# Calculated electron affinity, ionisation energy and band gap of films that contain silicon

For 6 films that contain silicon, the electron affinity, ionisation energy and band gap given below were calculated with HSE06 using Quantum ESPRESSO. Structural relaxation preceded the calculations and was done with r2SCAN.

| crystal | crystal structure | film | electron affinity (eV) | ionisation energy (eV) | band gap (eV) |
|---|---|---|---|---|---|
| TiSi3C4(11-20) | P3m1 | 7.8 Å | 3.56 | 5.1 | 1.52 |
| TiSiO4(010) | Pmc2_1 | 15.3 Å | 2.87 | 7.6 | 4.72 |
| La3SiI5(010) | P-1 | 8.7 Å | 3.22 | 4.2 | 1.00 |
| CrSi2(0001) | P6_222 | 12.6 Å | 3.80 | 4.2 | 0.43 |
| SiO2(001) | rutile | 6.7 Å | 3.67 | 8.0 | 4.34 |
| SiC(10-10) | P6_3mc | 8.0 Å, H-capped | 1.81 | 5.6 | 3.81 |

A higher ionisation energy tends to go with a larger band gap. Although the ionisation energy of SiO2(001) is higher than that of TiSiO4(010) (8.0 eV against 7.6 eV), its band gap is smaller (4.34 eV against 4.72 eV).